Computed distance to the site's neighbours and change in volume per atom of point defects in crystals that contain fluorine

Recorded below are the distance to the site's neighbours and change in volume per atom of 15 point defects in crystals that contain fluorine. Every value was calculated with PBE using the unnamed code.

```
crystal      crystal structure                                                              defect  mean distance to neighbours (Å)  change in volume (%)
BeF2                    P3_121                                                            11.1% Li                           1.8548                 8.461
KAlF4                    I-4m2                                          Cs-doped, cell of 48 atoms                           3.0618                 3.901
Cs2Tl2Cl3F3                R3m                                          Si-doped, cell of 30 atoms                           2.1421                 3.499
ZnF2                    rutile                                          Hg-doped, cell of 48 atoms                           2.2946                 2.541
ZnSnF6                      Pm                                          Pb-doped, cell of 32 atoms                           2.1364                 2.076
CdSnF6                     R-3  Bi-doped, +3% biaxial strain in the (0001) plane, cell of 32 atoms                           2.1559                 1.556
ZrNiF6                   Fm-3m                                          Cr-doped, cell of 32 atoms                           2.0031                 1.434
KCaCO3F                  P-6m2                                          Rb-doped, cell of 28 atoms                           2.9225                 1.169
LiInTl2F6                Fm-3m                                          Sn-doped, cell of 40 atoms                           2.1789                 0.992
SrCa2F6                 I4/mmm                                                              10% In                           2.4706                 0.800
Ta2O2F3                   C2/c                                          Nb-doped, cell of 28 atoms                           2.1186                 0.171
Cs3TeF                   Pm-3m                                          As-doped, cell of 35 atoms                           4.1640                -0.262
Y4As3F3                   P2/m                                                             16.7% O                           1.9930                -0.778
Ag2F                 CdI2 type                                                             11.1% H                           2.3363                -0.914
LuYSe2F2                  R-3m                                          Zr-doped, cell of 24 atoms                           2.7429                -1.563
```

BeF2 with 11.1% Li shows the largest change in volume per atom in the table (8.461 %), Zr-doped LuYSe2F2 the smallest (-1.563 %). Whether the change in volume per atom is high or low tells little about the distance to the site's neighbours of these crystals.